Germanium vacancies: calculated defect formation energy, outward shift of the neighbours and maximum shift of a host atom

For 13 germanium vacancies we collect here the defect formation energy, outward shift of the neighbours and maximum shift of a host atom, obtained from calculations with SevenNet-0 in SevenNet.

<table>
<tr><th>crystal</th><th>crystal structure</th><th>defect</th><th>defect formation energy (eV)</th><th>mean outward shift of neighbours (Å)</th><th>max. shift of a host atom (Å)</th></tr>
<tr><td>Nb3Ge</td><td>Pm-3n</td><td>Ge vacancy, cell of 31 atoms</td><td>3.51</td><td>0.015</td><td>0.054</td></tr>
<tr><td>Ti2Pt2SiGe</td><td>R3m</td><td>Ge vacancy, cell of 23 atoms</td><td>2.09</td><td>-0.013</td><td>0.057</td></tr>
<tr><td>ZrHfGe2O8</td><td>I-4m2</td><td>Ge vacancy (site 2 of 2), cell of 35 atoms</td><td>10.60</td><td>0.102</td><td>0.172</td></tr>
<tr><td>MgGeO3</td><td>R32</td><td>Ge vacancy, cell of 39 atoms</td><td>9.78</td><td>0.207</td><td>0.263</td></tr>
<tr><td>GeBi2Te4</td><td>–</td><td>Ge vacancy, sheet, cell of 27 atoms</td><td>0.74</td><td>-0.019</td><td>0.273</td></tr>
<tr><td>SiGe3</td><td>P3m1</td><td>Ge vacancy (site 4 of 9), cell of 35 atoms</td><td>1.35</td><td>-0.307</td><td>0.316</td></tr>
<tr><td>Si3Ge4</td><td>R3m</td><td>Ge vacancy (site 6 of 8), cell of 41 atoms</td><td>1.35</td><td>-0.307</td><td>0.323</td></tr>
<tr><td>SiGe</td><td>P3m1</td><td>Ge vacancy (site 1 of 3), +1.5% biaxial strain in the (0001) plane, cell of 23 atoms</td><td>2.27</td><td>-0.232</td><td>0.330</td></tr>
<tr><td>ZnGeO3</td><td>R-3</td><td>Ge vacancy, cell of 39 atoms</td><td>9.71</td><td>0.229</td><td>0.357</td></tr>
<tr><td>Si2Ge3Sn</td><td>I-4m2</td><td>Ge vacancy (next to 4 Si), cell of 53 atoms</td><td>2.32</td><td>-0.385</td><td>0.394</td></tr>
<tr><td>Si7Ge3</td><td>R3m</td><td>Ge vacancy (site 3 of 3), cell of 29 atoms</td><td>2.35</td><td>-0.321</td><td>0.425</td></tr>
<tr><td>Si2Ge13Sn</td><td>P3m1</td><td>Ge vacancy (site 8 of 13), cell of 63 atoms</td><td>0.56</td><td>-0.403</td><td>0.428</td></tr>
<tr><td>SiGe2Sn</td><td>R3m</td><td>Ge vacancy (next to 1 Si and 3 Sn), cell of 27 atoms</td><td>0.53</td><td>-0.412</td><td>0.462</td></tr>
</table>

The defect formation energy is highest for the Ge vacancy in ZrHfGe2O8 (10.60 eV) and lowest for the Ge vacancy in SiGe2Sn (0.53 eV). There is a general tendency for the outward shift of the neighbours to be larger where the defect formation energy is higher. One exception is the Ge vacancy in Si2Ge3Sn: its defect formation energy of 2.32 eV is higher than that of the Ge vacancy in GeBi2Te4 (0.74 eV), but its outward shift of the neighbours, -0.385 Å, is smaller than the -0.019 Å of the Ge vacancy in GeBi2Te4. A useful split is between the 3 crystals that contain oxygen and the others. The mean defect formation energy is 10.03 eV for the former and 1.71 eV for the latter. The defects are neutral, and their energies refer to atoms exchanged with the pure elements.